The following table holds calculated work function, density of states near the Fermi level and maximum atomic spin moment for 11 films that contain nickel. The calculations used r2SCAN and were run in VASP. The structures entering these calculations are those obtained earlier by relaxation with PBEsol.

<table>
<tr><th>crystal</th><th>crystal structure</th><th>film</th><th>work function (eV)</th><th>DOS within 0.2 eV of the Fermi level (states/eV per atom)</th><th>max. spin moment of an atom (μB)</th></tr>
<tr><td>MnFeNiPd(110)</td><td>P4mm</td><td>5.7 Å</td><td>4.449</td><td>0.578</td><td>4.18</td></tr>
<tr><td>MnNiSb(110)</td><td>half-Heusler</td><td>8.2 Å</td><td>4.472</td><td>0.365</td><td>4.04</td></tr>
<tr><td>Mn2FeNi(110)</td><td>P4/mmm</td><td>4.0 Å</td><td>4.111</td><td>0.619</td><td>3.88</td></tr>
<tr><td>Fe2CoNi(001)</td><td>Cmcm</td><td>4.0 Å</td><td>4.828</td><td>0.465</td><td>3.09</td></tr>
<tr><td>FeCoNi(100)</td><td>I4mm</td><td>6.1 Å</td><td>4.288</td><td>0.774</td><td>3.09</td></tr>
<tr><td>FeNi(10-11)</td><td>R-3m</td><td>4.3 Å</td><td>4.575</td><td>0.938</td><td>2.97</td></tr>
<tr><td>CoNiPt(110)</td><td>I4mm</td><td>9.3 Å</td><td>5.032</td><td>0.924</td><td>2.18</td></tr>
<tr><td>CoNi(11-20)</td><td>WC type</td><td>7.3 Å</td><td>4.337</td><td>0.960</td><td>2.09</td></tr>
<tr><td>Co2Ni(110)</td><td>I4/mmm</td><td>6.9 Å</td><td>4.535</td><td>0.918</td><td>2.00</td></tr>
<tr><td>Co3Ni2(001)</td><td>C2/m</td><td>7.7 Å</td><td>4.445</td><td>1.005</td><td>1.98</td></tr>
<tr><td>Co4Ni(001)</td><td>Immm</td><td>18.3 Å</td><td>4.412</td><td>0.888</td><td>1.98</td></tr>
</table>

The maximum atomic spin moment and the density of states near the Fermi level mostly move in opposite directions: crystals with a larger maximum atomic spin moment usually show a lower density of states near the Fermi level. The tendency does not hold for FeNi(10-11) and Co4Ni(001). Although FeNi(10-11) has a larger maximum atomic spin moment (2.97 μB, compared with 1.98 μB), its density of states near the Fermi level is higher: 0.938 states/eV per atom against 0.888 states/eV per atom. Among the crystals, 3 contain manganese. Their densities of states near the Fermi level average 0.521 states/eV per atom, those of the others 0.859 states/eV per atom.